For 14 crystals that contain zirconium I calculated the bulk modulus, Debye temperature, mean nearest-neighbour distance and Poisson's ratio with PET-MAD-S 1.6, using UPET 0.3.1. The results are in the table.

| crystal | structure | bulk modulus (GPa) | elastic Debye temperature (K) | mean nearest-neighbour distance (Å) | Poisson's ratio |
|---|---|---|---|---|---|
| ZrTaSi2Ge2 | C2 | 135 | 448.60 | 2.633 | 0.212 |
| ZrHf2PC | R3m | 131 | 377.86 | 2.407 | 0.240 |
| Zr2As3S12N | Pm | 21 | 214.04 | 2.106 | 0.288 |
| ZrHfN2 | P3m1 | 225 | 585.97 | 2.265 | 0.194 |
| ZrTiTa2Si3Ge | Pm | 148 | 396.56 | 2.568 | 0.279 |
| ZrNbN2 | P-3m1 | 228 | 540.28 | 2.244 | 0.304 |
| ZrHfGeN | R3m | 167 | 399.64 | 2.393 | 0.280 |
| Zr2SN2 | P6_3/mmc | 159 | 439.25 | 2.276 | 0.341 |
| Zr3Hf3CN5 | P31m | 240 | 573.31 | 2.276 | 0.222 |
| ZrSi3Ge4 | Cm | 79 | 383.51 | 2.443 | 0.244 |
| MgZrAlIr | F-43m | 133 | 347.97 | 2.793 | 0.305 |
| ZrHfAl4 | F-43m | 116 | 509.33 | 2.782 | 0.172 |
| Zr2TiIn | P4/mmm | 87 | 268.00 | 3.070 | 0.330 |
| Sc3ZrN4 | Pm-3m | 211 | 848.42 | 2.256 | 0.177 |

The bulk modulus ranges from 21 GPa for Zr2As3S12N to 240 GPa for Zr3Hf3CN5. On the whole, the Debye temperature is higher where the bulk modulus is higher. I note ZrTiTa2Si3Ge against ZrHfAl4 as an exception: the bulk modulus is 148 GPa vs. 116 GPa, so the bulk modulus of ZrTiTa2Si3Ge is higher, while its Debye temperature, 396.56 K, is lower than the 509.33 K I get for ZrHfAl4. Among the entries, 7 crystals contain nitrogen. Their mean bulk modulus is 179 GPa, while the others average 118 GPa.